Below, the formation energy and band gap of 11 crystals of three elements are shown. These values were obtained from r2SCAN calculations in GPAW 26.7.0. The column of mean atomic mass comes from the formula, not from the calculations.

```
crystal          formation energy (eV/atom)  mean atomic mass (u)  band gap (eV)
Si9GeSn2 (Fmm2)                        0.18                  46.9            0.4
Ge2Bi2Te5 (Cm)                        -0.10                 133.5            0.3
Co3PtGe4 (Pm)                         -0.19                  82.8            0.0
TiSi7C8 (P3m1)                        -0.28                  21.3            1.1
TiTaSi2 (Cmmm)                        -0.37                  71.2            0.0
Li2GaPd (F-43m)                       -0.54                  47.5            0.0
ZrTa3Si4 (Pm)                         -0.56                  93.3            0.0
GaAlP2 (P3m1)                         -0.62                  39.7            1.8
LiAlTe2 (P3m1)                        -0.70                  72.3            1.0
W2MoO9 (P-3m1)                        -2.17                  50.6            0.6
CdTiO3 (I4/mcm)                       -2.45                  41.7            2.3
```

The mean atomic mass is almost equal for TiTaSi2 (71.2 u) and LiAlTe2 (72.3 u). The band gap, however, is 0.0 eV for TiTaSi2 and 1.0 eV for LiAlTe2. A tendency is seen between mean atomic mass and band gap. Where the mean atomic mass is higher, the band gap is mostly smaller. LiAlTe2 is an exception. Its mean atomic mass is higher than that of Li2GaPd (72.3 u against 47.5 u). Yet its band gap, 1.0 eV, is larger than that of Li2GaPd, 0.0 eV. The tendency is likewise broken by Ge2Bi2Te5 and TiTaSi2. For Ge2Bi2Te5, a mean atomic mass of 133.5 u is obtained. For TiTaSi2, 71.2 u is obtained. So Ge2Bi2Te5 has the higher mean atomic mass. Its band gap of 0.3 eV is still larger than that of TiTaSi2 (0.0 eV).